## Table of band gap, density and mean nearest-neighbour distance for crystals of space group I4/mmm that contain sodium

For 8 crystals of space group I4/mmm that contain sodium, the band gap, density and mean nearest-neighbour distance were calculated with r2SCAN in the unnamed code. The results are listed in the table below.

| crystal | band gap (eV) | density (g/cm³) | mean nearest-neighbour distance (Å) |
|---|---|---|---|
| Na2La2Ti3O10 | 2.589 | 4.94 | 2.0033 |
| Na2La2Sn3O10 | 2.557 | 5.85 | 2.0862 |
| PaNa3F8 | 4.938 | 4.72 | 2.2545 |
| K2Na2Cl2O | 1.627 | 1.91 | 2.4282 |
| K2Na2I2O | 1.997 | 3.03 | 2.5970 |
| Na4MgTe2Cl2 | 1.350 | 3.18 | 2.7705 |
| Rb3Na2Br5 | 4.555 | 3.21 | 3.1858 |
| Na | 0.000 | 1.01 | 3.6614 |

There is a general tendency for the band gap to be larger where the density is higher. Compare Na2La2Sn3O10 (density 5.85 g/cm³, band gap 2.557 eV) with PaNa3F8 (density 4.72 g/cm³, band gap 4.938 eV). The density is higher for Na2La2Sn3O10, but the band gap is smaller, contrary to the tendency.

PaNa3F8 has the largest band gap in the table (4.938 eV). The smallest band gap is found for Na (0.000 eV). Compare Na4MgTe2Cl2 and Rb3Na2Br5. Their densities, 3.18 g/cm³ and 3.21 g/cm³, are close, while their band gaps, 1.350 eV and 4.555 eV, differ markedly.